Using SIESTA 5.4.2 with PBE, the minimum direct gap and effective hole mass were calculated for 15 crystals of four elements. The table below shows what came out. The atomic positions and cell shapes come from an earlier relaxation with r2SCAN.

```
crystal     structure  minimum direct gap (eV)  hole mass (mₑ)
Al4GaSb4As         Cm                     0.89             0.3
Ti2SnPbO6      P4/mmm                     1.28             0.4
AlB2PN2         I-4m2                     1.39             0.4
ZrHfSn2O6        P4mm                     2.09             0.5
ZrHfTi2O8        C2/m                     2.12             1.9
La2ScAl3O9      P-3m1                     2.28             0.8
YAl2BiO6        P-3m1                     2.48             1.4
ScAl2BiO6       P-3m1                     2.62             1.3
ScTaPb2O6        Amm2                     2.89             0.6
Sr3Hf2SnO9     P4/mmm                     3.26             1.3
LuInSi2O7          C2                     3.56             2.9
RbScHf2O6        Amm2                     3.62             1.8
Hf2Si2SO7          Cm                     3.73             1.6
KLaHf2O6         Amm2                     3.73             1.3
Mg2SiSnO6          R3                     3.76             2.1
```

In this table, a larger minimum direct gap mostly comes with a larger effective hole mass. We should read this as a tendency, since not every pair of crystals follows it. Sr3Hf2SnO9 does not follow this pattern. Its minimum direct gap of 3.26 eV is larger than the 2.12 eV of ZrHfTi2O8, yet its effective hole mass, 1.3 mₑ, is smaller than that of ZrHfTi2O8 (1.9 mₑ). The crystal with the largest minimum direct gap is Mg2SiSnO6 (3.76 eV), and the one with the smallest minimum direct gap is Al4GaSb4As (0.89 eV).